### Table of gap between filled and empty levels and maximum atomic spin moment for point defects in crystals that contain oxygen

The table lists the gap between filled and empty levels and maximum atomic spin moment of 6 point defects in crystals that contain oxygen, as calculated with r2SCAN in the unnamed code. The calculations were based on structures previously relaxed with r2SCAN+rVV10.

| crystal | crystal structure | defect | gap between filled and empty levels (eV) | max. spin moment of an atom (μB) |
|---|---|---|---|---|
| CuSiO3 | Pmma | Fe-doped, cell of 30 atoms | 0.0 | 3.80 |
| HgO | P3_221 | Co-doped, cell of 24 atoms | 0.1 | 2.49 |
| NiIClO8 | R3 | N-doped, cell of 33 atoms | 1.2 | 1.66 |
| CrO3 | Ama2 | O vacancy (site 1 of 3), cell of 31 atoms | 0.6 | 0.86 |
| MoO3 | P2_1/m | N-doped, cell of 32 atoms | 1.5 | 0.62 |
| MgO | rock salt | Mg vacancy, cell of 53 atoms | 0.0 | 0.20 |

For these crystals, the gap between filled and empty levels shows no clear dependence on the maximum atomic spin moment.